Reading a table of films that contain aluminium: mean nearest-neighbour distance and surface energy

The mean nearest-neighbour distance and surface energy of 8 films that contain aluminium appear in the table that follows. They come from calculations with CHGNet 0.3.0+D3(BJ), carried out in the chgnet package.

| crystal | crystal structure | film | mean nearest-neighbour distance (Å) | surface energy (J/m²) |
|---|---|---|---|---|
| TaAlO4(001) | P2/c | 9.8 Å | 1.867 | 1.45 |
| AlGa4InN6(010) | Cm | 9.8 Å | 1.916 | 1.35 |
| Al2GaAsP2(11-20) | P3m1 | 5.9 Å | 2.346 | 0.75 |
| AlP(10-10) | wurtzite | 10.1 Å | 2.341 | 0.73 |
| Al2Ga2SbAsP2(010) | Cm | 6.0 Å | 2.378 | 0.65 |
| Al4GaAs5(100) | Imm2 | 8.0 Å | 2.424 | 0.64 |
| AlSb(110) | zinc blende | 10.9 Å | 2.627 | 0.54 |
| Ga3AlAs4(11-20) | P3m1 | 8.1 Å | 2.430 | 0.51 |

The highest surface energy in the table belongs to TaAlO4(001), at 1.45 J/m², and the lowest to Ga3AlAs4(11-20), at 0.51 J/m². Crystals with a higher surface energy tend, on the whole, to have a smaller mean nearest-neighbour distance.

Compare Al2GaAsP2(11-20) with AlP(10-10). The surface energy of Al2GaAsP2(11-20) is higher (0.75 J/m² against 0.73 J/m²), while its mean nearest-neighbour distance is larger (2.346 Å against 2.341 Å). Splitting the table, the mean surface energy is 0.64 J/m² for the 4 crystals that contain arsenic and 1.02 J/m² for the remaining ones.